**The bulk modulus, maximum zone-centre phonon frequency without LO shift and longitudinal speed of sound of crystals of space group Cmmm**

Below are 15 crystals of space group Cmmm with their bulk modulus, maximum zone-centre phonon frequency without LO shift and longitudinal speed of sound, each calculated with PET-MAD-S 1.6 using UPET.

| crystal | bulk modulus (GPa) | max. phonon at Γ, no LO shift (cm⁻¹) | longitudinal speed of sound (km/s) |
|---|---|---|---|
| Li3SbTe4 | 35.6 | 267 | 3.42 |
| La3Pb7 | 38.3 | 107 | 2.42 |
| Mg6Te5Se | 46.2 | 212 | 4.33 |
| Y2PF3 | 63.7 | 506 | 5.71 |
| W2MoSe9 | 65.2 | 268 | 4.31 |
| W2MoS9 | 79.2 | 448 | 5.81 |
| In2Ag9Au | 81.0 | 149 | 3.27 |
| TiTaAl6 | 111.6 | 373 | 6.84 |
| TiAl6Mo | 112.2 | 398 | 7.62 |
| Nb2WMo | 159.0 | 203 | 4.61 |
| W2TeO9 | 166.6 | 961 | 7.35 |
| W2MoO9 | 167.0 | 924 | 7.47 |
| Sc5InN6 | 190.9 | 579 | 8.74 |
| TaW3 | 209.6 | 189 | 4.31 |
| Ti2Nb2CN3 | 278.8 | 726 | 8.31 |

If you sort the crystals by maximum zone-centre phonon frequency without LO shift, the longitudinal speed of sound mostly increases along with it, though a few crystals break the pattern. One exception is W2TeO9, with a maximum zone-centre phonon frequency without LO shift of 961 cm⁻¹ and a longitudinal speed of sound of 7.35 km/s, compared with Sc5InN6, with a maximum zone-centre phonon frequency without LO shift of 579 cm⁻¹ and a longitudinal speed of sound of 8.74 km/s. Its maximum zone-centre phonon frequency without LO shift is higher, but its longitudinal speed of sound is lower. A second exception is W2MoSe9 against Nb2WMo: W2MoSe9 has the higher maximum zone-centre phonon frequency without LO shift (268 cm⁻¹ against 203 cm⁻¹), yet its longitudinal speed of sound of 4.31 km/s is lower than the 4.61 km/s of Nb2WMo. Along W2MoO9 924 cm⁻¹, W2MoS9 448 cm⁻¹, W2MoSe9 268 cm⁻¹, where one element moves down its group and the rest stays the same, the maximum zone-centre phonon frequency without LO shift goes down at every step. The maximum zone-centre phonon frequency without LO shift is highest for W2TeO9, with 961 cm⁻¹, and lowest for La3Pb7, with 107 cm⁻¹.